The table lists the mean nearest-neighbour distance, density and formation energy of 8 crystals of space group P4/mmm, calculated at the MACE-MPA-0 level with MACE.

```
crystal    mean nearest-neighbour distance (Å)  density (g/cm³)  formation energy (eV/atom)
KTa2AgO6                                  2.17             7.74                       -2.48
Sr2GePbO6                                 2.13             6.65                       -2.02
SrCaCd2O4                                 2.30             5.60                       -1.86
SrMgSe2                                   2.99             4.17                       -1.51
TiWGe4                                    2.72             9.19                       -0.12
Nb5Mo3                                    2.78             9.10                       -0.10
FeCo3                                     2.48             8.49                        0.03
Co6PbSb                                   2.61            10.68                        0.28
```

Of all entries, Co6PbSb shows the highest formation energy, 0.28 eV/atom, whereas the formation energy of KTa2AgO6, -2.48 eV/atom, is the lowest. In general, the density is higher where the formation energy is higher, although the relation is not strict.

One departure from the trend concerns SrMgSe2 and KTa2AgO6: the formation energy of SrMgSe2 is higher (-1.51 eV/atom versus -2.48 eV/atom), yet its density (4.17 g/cm³) is lower than that of KTa2AgO6 (7.74 g/cm³). The mean formation energy is -2.12 eV/atom for the 3 crystals that contain oxygen and -0.28 eV/atom for all others. Calculations of this sort leave open whether all the crystals can be produced, as some of them have not been realised beyond theory.